### Mean nearest-neighbour distance and density across crystals of three elements

Calculations with MACE-MPA-0 in MACE 0.3.16 supplied the mean nearest-neighbour distance and density for the 9 crystals of three elements listed here. The mean atomic mass is included for reference. It depends only on the formula and not on any calculation.

\begin{tabular}{lrrr}
\hline
crystal & mean nearest-neighbour distance (Å) & mean atomic mass (u) & density (g/cm³) \\
\hline
HfSiO4 (P-6m2) & 1.71 & 45.1 & 3.2 \\
LiMnF4 (I4\_1/amd) & 1.90 & 23.0 & 3.2 \\
ZrP2S6 (Fdd2) & 2.09 & 38.4 & 2.2 \\
SrHfO3 (P4mm) & 2.21 & 62.8 & 7.3 \\
Ta3Nb2C5 (C2/m) & 2.23 & 78.9 & 11.6 \\
NbNi4P2 (P4\_2/mnm) & 2.27 & 55.7 & 7.8 \\
CoMoSi4 (R-3m) & 2.33 & 44.5 & 5.3 \\
TaNbW4 (Cmme) & 2.75 & 168.2 & 16.7 \\
YZrPt2 (Amm2) & 2.84 & 142.6 & 11.3 \\
\hline
\end{tabular}

Among these crystals, YZrPt2 has the largest mean nearest-neighbour distance, at 2.84 Å, and HfSiO4 the smallest, at 1.71 Å. There is a general tendency for the mean nearest-neighbour distance to be larger where the density is higher. The tendency does not hold everywhere. For Ta3Nb2C5, the density is 11.6 g/cm³, above the 5.3 g/cm³ of CoMoSi4, but the mean nearest-neighbour distance of Ta3Nb2C5, 2.23 Å, is smaller than that of CoMoSi4, 2.33 Å.